The following density, volume per atom and formation energy of 15 crystals of space group Pm-3m come from calculations I ran in VASP 6.6.1 with LAK.

| crystal | density (g/cm³) | volume per atom (Å³) | formation energy (eV/atom) |
|---|---|---|---|
| Ti4BN3 | 5.00 | 10.1 | -1.53 |
| ScGa3N4 | 6.32 | 10.2 | -0.58 |
| Sc3ZrN4 | 4.95 | 11.8 | -2.08 |
| Al8Pt3Ru5 | 9.87 | 13.7 | -0.98 |
| Ni3PtSi8 | 5.89 | 14.0 | -0.20 |
| NiRu3Si8 | 5.56 | 14.6 | -0.19 |
| Ti3NiSi8 | 3.52 | 16.8 | 0.02 |
| Sc3GaO | 4.33 | 16.9 | -1.59 |
| Sc3AlO | 3.43 | 17.2 | -1.53 |
| Sc3InO | 4.83 | 18.3 | -1.54 |
| Sc3AlC | 3.10 | 18.6 | -0.68 |
| Li4IBr3 | 3.55 | 23.1 | -1.73 |
| Ca3InO | 3.52 | 23.7 | -1.55 |
| Sr3AsBr3 | 3.86 | 35.5 | -2.17 |
| K4I3Cl | 2.88 | 41.2 | -1.91 |

As a rule, a larger volume per atom goes with a lower density here, with some exceptions. The tendency does not hold for Sr3AsBr3 and Sc3AlO. Although Sr3AsBr3 has the larger volume per atom, 35.5 Å³ compared with 17.2 Å³, its density of 3.86 g/cm³ is higher than the 3.43 g/cm³ of Sc3AlO. Sr3AsBr3 is denser than Sc3AlO even though its volume per atom is larger. The reason is that its atoms are heavier on average, 82.5 u against 35.6 u, and density is the mean atomic mass divided by the volume per atom. I see the same kind of exception when comparing Al8Pt3Ru5 with Ti4BN3. The volume per atom of Al8Pt3Ru5 is larger, 13.7 Å³ against 10.1 Å³, yet the density of Al8Pt3Ru5 is higher, 9.87 g/cm³ against 5.00 g/cm³ for Ti4BN3. Despite its larger volume per atom, Al8Pt3Ru5 is denser than Ti4BN3, because its atoms are heavier on average (81.7 u against 30.5 u). With density equal to mean atomic mass over volume per atom, the mass difference decides the comparison. Al8Pt3Ru5 has the highest density in the table, at 9.87 g/cm³, and K4I3Cl the lowest, at 2.88 g/cm³.